# Table of work function, surface energy and density of states near the Fermi level for films with (100) faces that contain carbon

Calculations with PBEsol in CP2K provide the work function, surface energy and density of states near the Fermi level of 7 films with (100) faces that contain carbon, which are given in the table below.

| crystal | crystal structure | film | work function (eV) | surface energy (J/m²) | DOS within 0.2 eV of the Fermi level (states/eV per atom) |
|---|---|---|---|---|---|
| LuNi2B2C(100) | I4/mmm | 5.1 Å | 4.22 | 2.628 | 0.52 |
| WMo3C4(100) | Imm2 | 4.3 Å | 4.45 | 3.979 | 0.68 |
| Mg3RuC4(100) | Immm | 6.8 Å | 3.64 | 1.255 | 0.39 |
| Si2GeC(100) | Pmn2_1 | 5.1 Å | 4.95 | 1.380 | 0.45 |
| NbCrC(100) | P4/nmm | 7.7 Å | 4.03 | 3.595 | 0.79 |
| Nb2C(100) | Pnma | 10.9 Å | 3.30 | 3.386 | 0.69 |
| Si5C(100) | Imm2 | 5.3 Å | 5.22 | 1.525 | 0.55 |

A tendency can be seen in the table: a higher surface energy mostly comes with a higher density of states near the Fermi level. An exception is LuNi2B2C(100). Its surface energy of 2.628 J/m² exceeds the 1.525 J/m² of Si5C(100), but its density of states near the Fermi level, 0.52 states/eV per atom, is lower than that of Si5C(100), 0.55 states/eV per atom. Of the crystals listed, WMo3C4(100) has the highest surface energy, 3.979 J/m², and Mg3RuC4(100) the lowest, 1.255 J/m².